Below are 7 crystals of two elements with their effective electron mass, mean nearest-neighbour distance and minimum direct gap. All values were calculated with r2SCAN+D4 using VASP.

| crystal | electron mass (mₑ) | mean nearest-neighbour distance (Å) | minimum direct gap (eV) |
|---|---|---|---|
| LiN3 (R-3m) | 1.6 | 1.4362 | 4.526 |
| LiF (rock salt) | 0.9 | 1.9852 | 10.695 |
| BSb (zinc blende) | 0.3 | 2.2685 | 2.916 |
| K2Se (antifluorite) | 0.3 | 3.3167 | 2.700 |
| Rb2S (antifluorite) | 0.4 | 3.3556 | 2.762 |
| Rb2Se (antifluorite) | 0.3 | 3.4757 | 2.531 |
| Rb2Te (antifluorite) | 0.3 | 3.6928 | 2.511 |

The mean nearest-neighbour distance and the minimum direct gap broadly run in opposite directions: crystals with a larger mean nearest-neighbour distance generally have a smaller minimum direct gap. LiF and LiN3 run against this: LiF has the larger mean nearest-neighbour distance (1.9852 Å against 1.4362 Å), yet its minimum direct gap is larger, 10.695 eV against 4.526 eV. Along the series Rb2S 3.3556 Å, Rb2Se 3.4757 Å, Rb2Te 3.6928 Å, where one element moves down its group, the mean nearest-neighbour distance rises at every step. The largest mean nearest-neighbour distance belongs to Rb2Te and the smallest mean nearest-neighbour distance to LiN3.